**Mean nearest-neighbour distance and formation energy across crystals of space group P4/mmm that contain arsenic**

The table below lists the mean nearest-neighbour distance and formation energy of 15 crystals of space group P4/mmm that contain arsenic, all calculated with PET-OMAD-S in UPET 0.3.1.

| crystal | mean nearest-neighbour distance (Å) | formation energy (eV/atom) |
|---|---|---|
| Mg2CdAsCl3 | 2.624 | -1.146 |
| Cs2CuAsBr6 | 2.836 | -1.058 |
| Li2Mg3As2S | 2.601 | -0.770 |
| TaAsP | 2.671 | -0.450 |
| Mg2AsH | 2.271 | -0.421 |
| YAl2InAs4 | 2.728 | -0.399 |
| In2Pt8As | 2.681 | -0.341 |
| RbZn4As3 | 2.643 | -0.268 |
| AlGeAsSe | 2.658 | -0.249 |
| NaZn4As3 | 2.618 | -0.196 |
| Cu6AsP | 2.538 | 0.020 |
| Ge5As3 | 2.665 | 0.104 |
| Zn2AsH | 2.143 | 0.123 |
| Al5Sb4As | 2.974 | 0.153 |
| GaInB2As4 | 2.471 | 0.726 |

Within this table, knowing the mean nearest-neighbour distance doesn't help much in guessing the formation energy.